**Crystals that contain hafnium, calculated volume per atom, elastic constant C11 and minimum optical phonon frequency**

We ran PET-OMat-S calculations in UPET 0.3.1 for 9 crystals that contain hafnium. The table shows the resulting volume per atom, elastic constant C11 and minimum optical phonon frequency.

| crystal | structure | volume per atom (Å³) | C11 (GPa) | min. optical phonon at Γ (cm⁻¹) |
|---|---|---|---|---|
| HfTi4N5 | I4/m | 10.097 | 486.08 | 157.14 |
| HfMo2SiO8 | I-4 | 10.438 | 294.78 | 73.91 |
| HfZnO3 | R-3 | 11.870 | 284.44 | 99.15 |
| HfCrW2N2 | P4mm | 12.000 | 456.87 | 106.61 |
| Hf4NbC5 | I4/mmm | 12.280 | 472.03 | 90.64 |
| HfTaC2 | P-6m2 | 13.900 | 279.90 | 160.10 |
| Hf8Al4CN3 | P-3m1 | 16.055 | 269.00 | 34.53 |
| ZrHfAlNi | F-43m | 17.502 | 102.60 | 100.69 |
| HfWTe8 | P422 | 30.299 | 56.66 | 63.85 |

The volume per atom ranges from 10.097 Å³ for HfTi4N5 to 30.299 Å³ for HfWTe8. On the whole, the volume per atom is smaller in crystals whose elastic constant C11 is higher. Compare Hf4NbC5 (elastic constant C11 472.03 GPa, volume per atom 12.280 Å³) with HfMo2SiO8 (elastic constant C11 294.78 GPa, volume per atom 10.438 Å³). Here the crystal with the higher elastic constant C11 has the larger volume per atom.